### Crystals of space group Fmmm: density and volume per atom

We calculate the density and volume per atom of 15 crystals of space group Fmmm with r2SCAN in VASP 6.6.1, and the following table reports the results. The mean atomic mass does not come from the calculations. It follows directly from the formula.

```
crystal        density (g/cm³)  volume per atom (Å³)  mean atomic mass (u)
Rb2Pt3S4                 6.429                25.384                 98.27
In2TeS                   5.355                30.180                 97.32
Ta2F                    13.181                15.995                126.97
Ti4Si3C                  4.280                13.954                 35.97
Cs2Pt3Se4                7.186                29.960                129.66
Ga2TeS                   4.863                25.533                 74.78
Fe4Ni                    8.142                11.505                 56.41
WMo2                    13.157                15.807                125.25
Pb2TeS                   8.174                29.155                143.51
W2S3O3                   5.648                18.811                 63.98
Al2TeS                   3.446                25.733                 53.41
ZrSi4GeSn2O16            5.425                 9.815                 32.07
ZrW6                    17.038                16.628                170.61
NbW6                    17.510                16.203                170.85
TeSe3                    5.998                25.230                 91.13
```

- NbW6 shows the highest density in the table (17.510 g/cm³), while Al2TeS shows the lowest (3.446 g/cm³).
- A higher mean atomic mass tends to go with a higher density in this table.
- Compare In2TeS with Fe4Ni. The mean atomic mass of In2TeS is higher (97.32 u against 56.41 u), while its density is lower (5.355 g/cm³ against 8.142 g/cm³).
- What makes In2TeS less dense than Fe4Ni, in spite of its heavier atoms, is the volume per atom. It amounts to 30.180 Å³ for In2TeS and to 11.505 Å³ for Fe4Ni.
- We see a steady rise in the density when a single element moves down its group: Al2TeS 3.446 g/cm³, Ga2TeS 4.863 g/cm³, In2TeS 5.355 g/cm³.